For 7 films that contain nickel, the work function, mean nearest-neighbour distance and density of states near the Fermi level were calculated with PBE using Quantum ESPRESSO, and the table gives the results.

```
crystal,crystal structure,film,work function (eV),mean nearest-neighbour distance (Å),DOS within 0.2 eV of the Fermi level (states/eV per atom)
ZrNiSi2(010),Pmn2_1,17.2 Å,3.299,2.447,0.4
YNi2Ge2(100),I4/mmm,8.1 Å,4.218,2.457,0.7
NiBi(10-10),NiAs type,3.6 Å,4.480,2.652,1.4
NiRuGe2(110),P4/mmm,6.5 Å,4.554,2.537,0.7
Ni2Ge(001),Pnma,7.3 Å,4.567,2.390,0.6
CoNi3Si4(100),P2_1/m,7.7 Å,5.021,2.293,0.5
Ni2AuIr(110),Pmmm,8.7 Å,5.218,2.558,1.4
```

In most pairs, the crystal with the higher density of states near the Fermi level also has the larger mean nearest-neighbour distance. The tendency fails for Ni2Ge(001) and ZrNiSi2(010). Although Ni2Ge(001) has the higher density of states near the Fermi level, 0.6 states/eV per atom against 0.4 states/eV per atom, its mean nearest-neighbour distance of 2.390 Å is smaller than the 2.447 Å of ZrNiSi2(010).